# The Young's modulus and Poisson's ratio of crystals of three elements

The values in the table below are the Young's modulus and Poisson's ratio of 7 crystals of three elements, calculated with MACE-MPA-0 using MACE. The mean atomic mass is listed only for reference, since it follows from the formula rather than from the calculations.

```
crystal,Young's modulus (GPa),Poisson's ratio,mean atomic mass (u)
AlCo2Cu (C2/c),156.8,0.3337,52.10
TaNbAl6 (C2/m),281.3,0.2082,54.47
IrRuO4 (I4_1md),221.7,0.3513,59.55
HfVS4 (Pc),67.8,0.2686,59.61
Fe2Ni9Pt (Cmmm),242.4,0.3082,69.58
LiAuTe (Fddd),19.6,0.3759,110.50
Ga3In5Pt4 (P-43m),51.1,0.3989,130.30
```

The Young's modulus tends to move opposite to the Poisson's ratio, in the sense that crystals whose Poisson's ratio is higher mostly have a lower Young's modulus. Not every pair fits, though. IrRuO4 has a Poisson's ratio of 0.3513 and HfVS4 one of 0.2686, so IrRuO4 is the one with the higher Poisson's ratio, and still its Young's modulus of 221.7 GPa is higher than the 67.8 GPa of HfVS4. No crystal in the table has a Poisson's ratio above that of Ga3In5Pt4, which is 0.3989, or below that of TaNbAl6, which is 0.2082.